The table below lists the gap between filled and empty levels and outward shift of the neighbours of 8 boron vacancies, calculated with PBE in the unnamed plane-wave code.

| crystal | crystal structure | defect | gap between filled and empty levels (eV) | mean outward shift of neighbours (Å) |
|---|---|---|---|---|
| BN | wurtzite | B vacancy, cell of 47 atoms | 0.47 | 0.14 |
| GaB5As6 | Cm | B vacancy (site 3 of 5), cell of 35 atoms | 0.00 | -0.07 |
| InBO3 | R-3c | B vacancy, cell of 39 atoms | 0.40 | -0.01 |
| GaBO3 | R-3c | B vacancy, cell of 39 atoms | 0.21 | 0.07 |
| BPO4 | I-4 | B vacancy, cell of 47 atoms | 0.71 | 0.15 |
| BP | zinc blende | B vacancy, cell of 53 atoms | 0.00 | 0.01 |
| BAs | zinc blende | B vacancy, cell of 53 atoms | 0.00 | -0.03 |
| AlB2P3 | Cmc2_1 | B vacancy, cell of 71 atoms | 0.00 | 0.00 |

Outward shift of the neighbours ranges from -0.07 Å for the B vacancy in GaB5As6 up to 0.15 Å for the B vacancy in BPO4. Crystals with a larger gap between filled and empty levels mostly have a larger outward shift of the neighbours as well, though not in every case. One exception: the B vacancy in InBO3 has the larger gap between filled and empty levels (0.40 eV against 0.00 eV for the B vacancy in BP), yet its outward shift of the neighbours (-0.01 Å) is smaller than that of the B vacancy in BP (0.01 Å).